In the table that follows, each of 12 films that contain niobium is listed with its density of states near the Fermi level and work function, as calculated in the unnamed code with r2SCAN. The crystal structures used here had been relaxed beforehand with another method, PBEsol.

```
crystal	crystal structure	film	DOS within 0.2 eV of the Fermi level (states/eV per atom)	work function (eV)
Hf2Ti2NbN5(010)	Imm2	4.4 Å	0.523	2.65
ZrTi2NbN4(11-20)	R3m	7.7 Å	0.468	3.02
Ti3Nb3Bi2(10-10)	R32	10.8 Å	0.888	3.67
HfTaNbC3(11-20)	P3m1	8.0 Å	0.328	3.68
NbAl2Ni(100)	I-4m2	7.5 Å	0.826	4.03
TaNb2WO8(010)	Cmm2	10.5 Å	0.370	4.11
TiNbAl2Ru4(10-10)	R-3m	5.0 Å	0.691	4.17
TaNbAl6(010)	C2/m	9.6 Å	0.394	4.40
TaNb3Ru4(010)	Cmmm	17.8 Å	0.773	4.43
NbCo6Ge6(10-11)	P6/mmm	7.5 Å	0.675	4.91
Ta2NbTe6(010)	C2/m	3.6 Å	0.646	4.93
TaNbSe8(100)	P422	17.7 Å	0.242	5.49
```

The density of states near the Fermi level is highest for Ti3Nb3Bi2(10-10), at 0.888 states/eV per atom, and lowest for TaNbSe8(100), at 0.242 states/eV per atom. No clear connection between the work function and the density of states near the Fermi level can be read from these values. Taking the 6 crystals that contain tantalum as one group, we find a mean density of states near the Fermi level of 0.459 states/eV per atom, and for all other crystals 0.678 states/eV per atom. A similar work function does not guarantee a similar density of states near the Fermi level. For TaNb2WO8(010) and TiNbAl2Ru4(10-10) the work function is 4.11 eV and 4.17 eV, but the density of states near the Fermi level is 0.370 states/eV per atom and 0.691 states/eV per atom.